Formation energy and mean nearest-neighbour distance of crystals of three elements

Calculations with PBE+D3(BJ) in VASP 6.6.1 give the formation energy and mean nearest-neighbour distance of 11 crystals of three elements, collected in the table below.

```
crystal            formation energy (eV/atom)  mean nearest-neighbour distance (Å)
Zn2Sn3S5 (I4/mmm)                     -0.5077                                 2.51
MgCuSe2 (P-6m2)                       -0.4357                                 2.45
CdZnS2 (P3m1)                         -0.7364                                 2.38
Ta2SnS6 (C2/m)                        -0.8751                                 2.50
Al2SbAs (Pca2_1)                      -0.2233                                 2.51
Mo3Se2S4 (Cm)                         -0.8939                                 2.42
Sc2In2Te3 (R-3m)                      -0.3669                                 2.95
Mo2TeS3 (Cm)                          -0.8054                                 2.45
Ir2TeSe3 (P3m1)                        0.0534                                 2.54
Mo2TeS3 (P2_1/m)                      -0.7972                                 2.45
MoAsI (Pnma)                          -0.0847                                 2.62
```

By and large, the larger the mean nearest-neighbour distance, the higher the formation energy. The tendency has exceptions, among them Ta2SnS6 and CdZnS2. Although the mean nearest-neighbour distance of Ta2SnS6 is larger, at 2.50 Å against 2.38 Å, its formation energy is lower: -0.8751 eV/atom against -0.7364 eV/atom. Likewise, the mean nearest-neighbour distance of Sc2In2Te3 is larger than that of Ir2TeSe3, 2.95 Å compared with 2.54 Å, and still its formation energy is lower: -0.3669 eV/atom for Sc2In2Te3, 0.0534 eV/atom for Ir2TeSe3.